The table covers 9 films with (010) faces that contain phosphorus. Its columns give the electron affinity, mean nearest-neighbour distance, ionisation energy and minimum direct gap. Every value comes from a calculation with PBEsol in VASP.

| crystal | crystal structure | film | electron affinity (eV) | mean nearest-neighbour distance (Å) | ionisation energy (eV) | minimum direct gap (eV) |
|---|---|---|---|---|---|---|
| AlB3P2N2(010) | Cm | 4.6 Å | 5.01 | 1.653 | 5.3 | 0.4 |
| AlGa2AsP2(010) | Cm | 7.8 Å | 4.27 | 2.350 | 5.4 | 1.3 |
| Al4GaAsP4(010) | Cm | 5.8 Å | 5.20 | 2.351 | 5.5 | 0.6 |
| Al2InP3(010) | Imm2 | 17.8 Å | 4.57 | 2.381 | 5.5 | 1.6 |
| AlInAsP(010) | Cc | 4.1 Å | 3.74 | 2.391 | 5.6 | 1.9 |
| Al2GaAs2P(010) | Imm2 | 5.9 Å | 4.99 | 2.401 | 5.3 | 0.6 |
| Al2GaInSb2P2(010) | Cm | 4.1 Å | 3.75 | 2.406 | 5.3 | 1.6 |
| Al2In3As3P2(010) | Cm | 4.1 Å | 3.72 | 2.407 | 5.4 | 1.9 |
| GaIn2AsP2(010) | Imm2 | 8.2 Å | 4.05 | 2.468 | 5.0 | 1.0 |

GaIn2AsP2(010) has the largest mean nearest-neighbour distance in the table, at 2.468 Å. AlB3P2N2(010) has the smallest, at 1.653 Å. Where the mean nearest-neighbour distance is larger, the electron affinity is mostly smaller. Al2GaAs2P(010) and AlGa2AsP2(010) break the tendency. With 2.401 Å, the mean nearest-neighbour distance of Al2GaAs2P(010) is larger than the 2.350 Å of AlGa2AsP2(010). Its electron affinity, 4.99 eV, is larger than the 4.27 eV of AlGa2AsP2(010). The mean nearest-neighbour distance is almost equal for Al2GaAs2P(010) (2.401 Å) and Al2In3As3P2(010) (2.407 Å). The electron affinity is not: 4.99 eV for Al2GaAs2P(010), 3.72 eV for Al2In3As3P2(010).